Computed values: formation energy and mean nearest-neighbour distance of crystals that contain tin

Here we look at 11 crystals that contain tin. For each one, the table gives the formation energy and mean nearest-neighbour distance as calculated with PBE using SIESTA.

| crystal | formation energy (eV/atom) | mean nearest-neighbour distance (Å) |
|---|---|---|
| CrSnO3 (R3c) | −1.5736 | 2.0340 |
| Si4Ge2Sn3C3 (Cm) | 0.4882 | 2.0780 |
| SrLaSn2O6 (R32) | −2.2671 | 2.2282 |
| Si8GeSnPb2 (Cm) | 0.2599 | 2.4666 |
| Si6GeSn3 (R3m) | 0.1513 | 2.4849 |
| CuAuSn (I4/mmm) | −0.0512 | 2.7116 |
| Nb3Sn (Pm-3n) | −0.1537 | 2.7438 |
| Li4Zn2SnPb (R-3m) | −0.2362 | 2.7936 |
| Ag2AuSn (P3m1) | 0.0836 | 2.9391 |
| La2MgAu2Sn (P3m1) | −0.6534 | 2.9612 |
| Cs2SnPbI6 (P4/mmm) | −1.2648 | 3.4215 |

A quick scan shows that the mean nearest-neighbour distance ranges from 2.0340 Å for CrSnO3 up to 3.4215 Å for Cs2SnPbI6. It is worth checking whether mean nearest-neighbour distance and formation energy are related. For these crystals, no clear link can be seen.

Whether all of these crystals can be made is not something these calculations show. Some of them exist only on paper.